This table gives calculated values of the volume per atom and density for 12 crystals that contain cerium. The calculations used PET-OMat-S and were carried out in UPET.

| crystal | structure | volume per atom (Å³) | density (g/cm³) |
|---|---|---|---|
| CeCdPd | P-62m | 23.12 | 8.6 |
| CeOs4P12 | Im-3 | 15.75 | 7.9 |
| CeCu2Ge2 | I4/mmm | 17.61 | 7.8 |
| CeMn2Ge2 | I4/mmm | 17.32 | 7.6 |
| LaCeFe2Ge2 | P4mm | 20.15 | 7.4 |
| Ce2Zn17 | R-3m | 16.55 | 7.4 |
| LiCeBi | half-Heusler | 27.13 | 7.3 |
| Ce2AlRuO6 | P4/mmm | 11.58 | 7.2 |
| CeAg2Si2 | I4/mmm | 19.18 | 7.1 |
| Ce2SnO6 | P-3m1 | 12.92 | 7.1 |
| CeYCo4Si4 | C2/m | 14.90 | 6.4 |
| CeTeO | P3m1 | 25.40 | 6.2 |

The volume per atom ranges from 11.58 Å³ for Ce2AlRuO6 to 27.13 Å³ for LiCeBi. In the present set, the volume per atom offers no clear indication of the density. For any crystal, density follows from two quantities: the mean atomic mass and the volume per atom. Dividing the former, in u, by the latter, in Å³, and multiplying by 1.6605 gives the density in g/cm³.